The following table summarises calculated Fermi velocity and density of states near the Fermi level for 11 crystals of two elements, obtained with PW91 in VASP 6.6.1. Structural relaxation had been carried out with PBE before the properties were calculated. The column for the mean atomic mass requires no calculation, as its values are determined by the chemical formula alone.

\begin{tabular}{lrrr}
\hline
crystal & mean Fermi velocity (×10⁵ m/s) & mean atomic mass (u) & DOS within 0.2 eV of the Fermi level (states/eV per atom) \\
\hline
AgAu (R-3m) & 13.4 & 152 & 0.28 \\
Ag3Au (Cu3Au type) & 10.5 & 130 & 0.28 \\
ZrN (rock salt) & 10.1 & 53 & 0.34 \\
InBi (NiAs type) & 7.7 & 162 & 0.64 \\
TaS (WC type) & 6.3 & 107 & 0.62 \\
MoP (WC type) & 6.0 & 63 & 0.41 \\
RhRu (R-3m) & 5.9 & 102 & 1.07 \\
AgSe (zinc blende) & 4.8 & 93 & 0.94 \\
PdPt3 (Cu3Au type) & 3.1 & 173 & 1.81 \\
CuO (P4\_2/mmc) & 2.9 & 40 & 0.56 \\
Ti2C (R-3m) & 2.8 & 36 & 0.64 \\
\hline
\end{tabular}

On the whole, the Fermi velocity runs against the density of states near the Fermi level, with crystals of higher density of states near the Fermi level mostly showing a lower Fermi velocity. A counterexample is provided by RhRu, whose density of states near the Fermi level of 1.07 states/eV per atom is higher than the 0.56 states/eV per atom of CuO, while its Fermi velocity of 5.9 ×10⁵ m/s is higher than that of CuO, which is 2.9 ×10⁵ m/s.